This table contains 15 point defects in crystals that contain hafnium. Their outward shift of the neighbours, defect formation energy and maximum shift of a host atom were computed with SevenNet-l3i5 in SevenNet.

```
crystal     crystal structure                                                                defect  mean outward shift of neighbours (Å)  defect formation energy (eV)  max. shift of a host atom (Å)
Zr2Hf2C3N                R-3m                                   Hf-on-Zr antisite, cell of 32 atoms                                 −0.03                         −0.27                           0.03
HfRuP                   P-62m                   P vacancy (next to 6 Hf and 3 Ru), cell of 26 atoms                                 −0.01                          3.18                           0.07
Hf3Ni2Si3                Cmcm                           Hf vacancy (16-fold site), cell of 47 atoms                                 −0.01                          3.22                           0.10
HfNbCN                 P4/mmm  N vacancy, +1.5% biaxial strain in the (001) plane, cell of 31 atoms                                  0.00                          3.37                           0.01
Zr2Hf3N5                 R-3m                   N vacancy (next to 3 Hf and 3 Zr), cell of 29 atoms                                  0.00                          3.14                           0.05
HfTi3CN3                  R3m                                     N-on-C antisite, cell of 32 atoms                                  0.01                         −1.68                           0.02
HfTiSiGe                   Pm     Ti-on-Ge antisite (next to 4 Hf, 2 Si and 3 Ti), cell of 32 atoms                                  0.02                          1.69                           0.08
HfTi2TaSi8                 Pm                     Ti-on-Si antisite (site 6 of 8), cell of 24 atoms                                  0.02                          0.58                           0.30
ZrHf2N4                    Pm                     Zr-on-Hf antisite (site 4 of 4), cell of 28 atoms                                  0.02                          0.45                           0.04
HfTi2N3                I4/mmm                   N vacancy (next to 1 Hf and 5 Ti), cell of 29 atoms                                  0.03                          2.86                           0.05
ZrHfTi2O8                Pmm2                     Hf-on-Ti antisite (site 2 of 2), cell of 24 atoms                                  0.08                         −1.50                           0.20
Hf4WC5                   R-3m                            Hf vacancy (site 1 of 2), cell of 29 atoms                                  0.09                          6.95                           0.12
HfTiN2                 P4/mmm   Ti vacancy, +2% biaxial strain in the (001) plane, cell of 31 atoms                                  0.12                          2.40                           0.12
Hf2TiNbO8                C2/m                                          Hf vacancy, cell of 35 atoms                                  0.17                          7.22                           0.21
ZrHf2TiO8                Cmmm                                          Hf vacancy, cell of 23 atoms                                  0.40                         14.93                           0.83
```

In most cases, the outward shift of the neighbours is larger where the maximum shift of a host atom is larger. The tendency is not followed by the Hf vacancy in Hf3Ni2Si3 and the Zr-on-Hf antisite in ZrHf2N4. Although the maximum shift of a host atom of the Hf vacancy in Hf3Ni2Si3 is larger (0.10 Å against 0.04 Å), its outward shift of the neighbours is smaller than that of the Zr-on-Hf antisite in ZrHf2N4 (−0.01 Å against 0.02 Å). A mean maximum shift of a host atom of 0.41 Å is found for the 3 crystals that contain oxygen. The others average 0.08 Å. With 0.83 Å, the maximum shift of a host atom of the Hf vacancy in ZrHf2TiO8 is the largest in the table. That of the N vacancy in HfNbCN, 0.01 Å, is the smallest.

All defects are taken as neutral. Their energies are given for atoms exchanged with the pure elements.